Using GPAW 26.7.0 and the PBEsol method, we computed the formation energy and net spin moment per atom for 8 crystals that contain molybdenum, and the table gathers them in one place. One column is different in kind: the mean atomic mass is simply worked out from the formula of each crystal.

| crystal | structure | formation energy (eV/atom) | net moment per atom (μB) | mean atomic mass (u) |
|---|---|---|---|---|
| In2FeCu4Mo | R-3m | 0.26 | 0.55 | 79.5 |
| Co5W2Mo | Cmmm | 0.03 | 0.19 | 94.8 |
| TiCo8Mo3 | P-4m2 | −0.08 | 0.31 | 67.3 |
| MnMoSeS | P3m1 | −0.33 | 0.44 | 65.5 |
| FeMoB | P-62m | −0.44 | 0.41 | 54.2 |
| Fe2MoB4 | Immm | −0.46 | 0.20 | 35.8 |
| ZrCuMoO6 | P4_2nm | −2.07 | 0.11 | 38.5 |
| Ba2CeMoO6 | P4/mmm | −2.74 | 0.13 | 60.7 |

The formation energy and the mean atomic mass are broadly linked, in that crystals with a higher formation energy mostly show a higher mean atomic mass. The tendency does not hold everywhere. Compared with Ba2CeMoO6, Fe2MoB4 has a higher formation energy (−0.46 eV/atom against −2.74 eV/atom) but a lower mean atomic mass (35.8 u against 60.7 u).